We report here the minimum direct gap, density, formation energy and volume per atom of 7 crystals of three elements, each calculated with PBE+D3(BJ) in VASP.

```
crystal	structure	minimum direct gap (eV)	density (g/cm³)	formation energy (eV/atom)	volume per atom (Å³)
SbAsSe3	Pnma	0.459	5.8	-0.1765	24.900
ScAuBr4	C2/m	0.773	5.3	-1.2360	29.296
GaCuO2	P6_3/mmc	1.570	6.1	-1.3403	11.161
Sn2I3Br	P3m1	1.694	5.0	-0.8641	38.692
GaSbS3	C2/m	1.722	4.2	-0.4623	22.809
NaHS	Pbcm	3.234	1.9	-0.7772	16.100
ZrHfCl8	P-1	3.627	3.4	-1.9345	27.415
```

Within this set, the volume per atom shows no evident dependence on the minimum direct gap. The minimum direct gap hardly distinguishes Sn2I3Br (1.694 eV) from GaSbS3 (1.722 eV), but the volume per atom does, at 38.692 Å³ and 22.809 Å³.